For 6 crystals that contain tellurium, the formation energy, volume per atom and density of states near the Fermi level were calculated in VASP with rev-vdW-DF2. The results are tabulated here.

| crystal | structure | formation energy (eV/atom) | volume per atom (Å³) | DOS within 0.2 eV of the Fermi level (states/eV per atom) |
|---|---|---|---|---|
| PdMoTe4 | P-3m1 | −0.1093 | 25.3 | 0.655 |
| Cd2TeSe | P4/nmm | −0.3596 | 25.8 | 0.354 |
| VPtTe4 | P2/m | −0.2759 | 25.8 | 0.612 |
| HfMoTe3Se | P3m1 | −0.5723 | 26.3 | 0.306 |
| HfVTe4 | P2/m | −0.5381 | 27.4 | 0.548 |
| Cd2TeSe | C2/m | −0.2827 | 27.8 | 0.236 |

The highest density of states near the Fermi level belongs to PdMoTe4, at 0.655 states/eV per atom. The lowest density of states near the Fermi level belongs to Cd2TeSe (C2/m), at 0.236 states/eV per atom. Where the density of states near the Fermi level is higher, the volume per atom is usually smaller. HfVTe4 runs against this: its density of states near the Fermi level is higher than that of Cd2TeSe (P4/nmm) (0.548 states/eV per atom against 0.354 states/eV per atom), yet its volume per atom is larger (27.4 Å³ against 25.8 Å³). The 3 crystals that contain selenium have a mean density of states near the Fermi level of 0.299 states/eV per atom, the others one of 0.605 states/eV per atom.